**Crystals of space group R-3: calculated elastic constant C12 and formation energy**

This entry collects elastic constant C12 and formation energy for 14 crystals of space group R-3. The values come from PBE calculations carried out in VASP 6.6.1.

| crystal | C12 (GPa) | formation energy (eV/atom) |
|---|---|---|
| ZnGeO3 | 142.2 | -1.5483 |
| MgSiO3 | 139.2 | -2.7189 |
| MgGeO3 | 128.3 | -2.1346 |
| Al2O3 | 122.8 | -2.9552 |
| MgSnO3 | 113.9 | -2.0903 |
| GaIn3O6 | 112.6 | -1.5955 |
| TaPb2BiO6 | 94.3 | -1.7567 |
| MgTiB2O6 | 93.5 | -2.6927 |
| CaSc2SnO6 | 92.4 | -2.8168 |
| LiBiO3 | 71.3 | -1.2064 |
| Li2WGeO6 | 67.9 | -2.0103 |
| AlInS3 | 66.6 | -0.7642 |
| Li2NbVO6 | 57.6 | -2.3906 |
| Li2NbBiO6 | 53.1 | -1.8937 |

Of the crystals listed, ZnGeO3 has the highest elastic constant C12 (142.2 GPa) and Li2NbBiO6 the lowest (53.1 GPa). Knowing the formation energy of a crystal in this set gives little indication of its elastic constant C12. Along the series MgSiO3 139.2 GPa, MgGeO3 128.3 GPa, MgSnO3 113.9 GPa, in which one element is replaced by the next down its group, the elastic constant C12 falls at each step. Crystals that contain lithium, of which there are 4, have a mean elastic constant C12 of 62.5 GPa. The rest average 110.6 GPa.